Films with (100) faces: surface energy, density of states near the Fermi level, mean nearest-neighbour distance and work function

SIESTA 5.4.2 was used to calculate surface energy, density of states near the Fermi level, mean nearest-neighbour distance and work function at the WC level for 13 films with (100) faces, and the table reports the values obtained.

```
crystal        crystal structure    film  surface energy (J/m²)  DOS within 0.2 eV of the Fermi level (states/eV per atom)  mean nearest-neighbour distance (Å)  work function (eV)
WO2(100)                  rutile  10.0 Å                  1.883                                                       0.32                                 1.93                5.77
PdS2(100)                   Pbca   8.3 Å                  0.765                                                       0.33                                 2.16                5.25
LaRhGe3(100)                I4mm   6.6 Å                  1.145                                                       0.37                                 2.59                3.87
Cu3Sn(100)                  Pmmn   6.4 Å                  1.371                                                       0.38                                 2.60                4.55
PdPtSiGe(100)             Pmn2_1   7.2 Å                  1.595                                                       0.39                                 2.42                4.66
ZrCuSiP(100)              P4/nmm   3.6 Å                  1.917                                                       0.40                                 2.39                4.53
Al4CuPt(100)                I422  12.2 Å                  1.655                                                       0.42                                 2.52                4.17
NiPtSi2(100)              Pmn2_1   8.8 Å                  1.979                                                       0.45                                 2.32                4.86
TiSi(100)                   Cmmm   9.1 Å                  1.854                                                       0.79                                 2.62                3.67
KNi2Se2(100)              I4/mmm   7.7 Å                  0.482                                                       1.09                                 2.53                3.84
VPd3(100)                 I4/mmm   5.7 Å                  2.275                                                       1.11                                 2.65                4.52
NbW(100)                    Cmmm   9.6 Å                  3.778                                                       1.25                                 2.70                3.28
La2Sb(100)                I4/mmm   9.1 Å                  1.006                                                       1.31                                 3.25                2.15
```

Of all entries, NbW(100) has the highest surface energy, 3.778 J/m², and KNi2Se2(100) the lowest, 0.482 J/m². In this set of crystals, surface energy shows no clear dependence on density of states near the Fermi level. KNi2Se2(100) and VPd3(100) have nearly the same density of states near the Fermi level (1.09 states/eV per atom and 1.11 states/eV per atom) but clearly different surface energies (0.482 J/m² and 2.275 J/m²).